**Crystals that contain cadmium: density and density of states near the Fermi level**

Using the unnamed code with r2SCAN, density and density of states near the Fermi level were computed for 14 crystals that contain cadmium, and these values make up the table below. Unlike the other columns, the mean atomic mass comes from the chemical formula, not from the calculations.

| crystal | structure | mean atomic mass (u) | density (g/cm³) | DOS within 0.2 eV of the Fermi level (states/eV per atom) |
|---|---|---|---|---|
| La2CdCu | P4/mmm | 113.4 | 6.959 | 0.914 |
| CdCuO2 | P3m1 | 52.0 | 6.367 | 0.833 |
| Ti2CdSi | Pmmm | 59.1 | 5.982 | 0.792 |
| LiCdPt6 | P4/mmm | 161.2 | 17.660 | 0.703 |
| VCd3 | I4/mmm | 97.0 | 8.117 | 0.588 |
| GaCd4Ni5 | P4/m | 81.3 | 9.543 | 0.523 |
| Cd2Pt | antifluorite | 140.0 | 10.738 | 0.290 |
| ZnCd2Ag | Heusler | 99.5 | 9.056 | 0.186 |
| MgCd2CoO4 | P3m1 | 46.5 | 5.536 | 0.147 |
| Cd4SnTe2S3 | I4mm | 92.0 | 6.188 | 0.140 |
| CdGeN2 | R-3m | 53.3 | 5.431 | 0.139 |
| CdAg2PbTeS3 | Cm | 94.9 | 5.759 | 0.119 |
| CdCuPb2O4 | P4/mmm | 81.8 | 8.259 | 0.103 |
| In2CdSnO6 | P-6m2 | 55.7 | 6.721 | 0.085 |

Density and mean atomic mass tend to move together here, a higher density mostly coming with a higher mean atomic mass. GaCd4Ni5 runs against this trend. Its density is higher than that of La2CdCu (9.543 g/cm³ against 6.959 g/cm³), yet its mean atomic mass is lower (81.3 u against 113.4 u). Although its atoms are heavier, La2CdCu is the less dense of the two. The reason is that they take up more room: the volume per atom is 27.07 Å³ for La2CdCu against 14.14 Å³ for GaCd4Ni5, and density is the mean atomic mass divided by the volume per atom. In2CdSnO6 and CdAg2PbTeS3 do not follow the tendency either. Here In2CdSnO6 has the higher density, at 6.721 g/cm³ against 5.759 g/cm³ for CdAg2PbTeS3, while its mean atomic mass is lower, with 55.7 u against 94.9 u. Why is CdAg2PbTeS3 less dense than In2CdSnO6 despite its heavier atoms? Each atom occupies more space (27.36 Å³ against 13.76 Å³), and since density is mean atomic mass over volume per atom, this outweighs the extra mass. Reading down the column, LiCdPt6 has the highest density, 17.660 g/cm³, and CdGeN2 the lowest, 5.431 g/cm³.